Computed elastic constant C12, density, elastic constant C33 and shear modulus for crystals of space group I-4m2

For 8 crystals of space group I-4m2, the table lists the elastic constant C12, density, elastic constant C33 and shear modulus as computed with SevenNet-l3i5. I ran all calculations in SevenNet. The calculations say nothing about whether each of these crystals can be produced, and some have so far only been described on paper.

| crystal | C12 (GPa) | density (g/cm³) | C33 (GPa) | shear modulus (GPa) |
|---|---|---|---|---|
| CoCuPt2 | 233.6 | 15.579 | 283 | 46.77 |
| HfTiNiSi2 | 151.0 | 7.496 | 246 | 30.31 |
| GdNiRuSi2 | 99.3 | 7.683 | 201 | 55.12 |
| Ti4PC | 39.1 | 4.299 | 129 | 43.16 |
| Si2Ge3Pb | 46.0 | 5.263 | 90 | 24.13 |
| Al3SbAs2 | 34.4 | 3.754 | 87 | 27.06 |
| Al2GaSbAs2 | 33.4 | 4.199 | 86 | 26.81 |
| Al5Sb3As2 | 35.0 | 3.880 | 84 | 21.06 |

As a rule, though not without exceptions, the crystals with a higher elastic constant C12 are also those whose density is higher. Compare HfTiNiSi2 and GdNiRuSi2. The elastic constant C12 of HfTiNiSi2 is higher (151.0 GPa against 99.3 GPa), but its density is lower (7.496 g/cm³ against 7.683 g/cm³), contrary to the tendency. I find the highest density for CoCuPt2 and the lowest for Al3SbAs2, at 15.579 g/cm³ and 3.754 g/cm³ respectively. I find a mean density of 3.944 g/cm³ for the 3 crystals that contain antimony, and of 8.064 g/cm³ for all others.